### Calculated band gap and formation energy of crystals that contain fluorine

Calculations with PBEsol in Quantum ESPRESSO gave the band gap and formation energy shown here. The table contains 8 crystals that contain fluorine. The mean atomic mass follows directly from the formula of each crystal.

| crystal | mean atomic mass (u) | band gap (eV) | formation energy (eV/atom) |
|---|---|---|---|
| SrLiAlF6 (P312) | 26 | 7.391 | -3.5960 |
| SrGeF6 (Fm-3m) | 34 | 6.253 | -3.0858 |
| Rb4TiPtF12 (P-3m1) | 45 | 2.719 | -2.7300 |
| YAgF4 (R-3m) | 45 | 2.168 | -3.0161 |
| K2AgF3 (P-3m1) | 41 | 1.997 | -2.0835 |
| Re2N3F3 (C2) | 59 | 0.000 | -0.9053 |
| TaNbS2F4 (P4/mmm) | 52 | 0.000 | -2.0471 |
| Mn2NF (R-3m) | 36 | 0.000 | -0.7722 |

A higher formation energy tends to go with a smaller band gap. The rule does not hold for every pair. Rb4TiPtF12 and YAgF4 form an exception. The formation energy of Rb4TiPtF12 is -2.7300 eV/atom, against -3.0161 eV/atom for YAgF4. The band gap of Rb4TiPtF12 is 2.719 eV, which is larger than the 2.168 eV of YAgF4.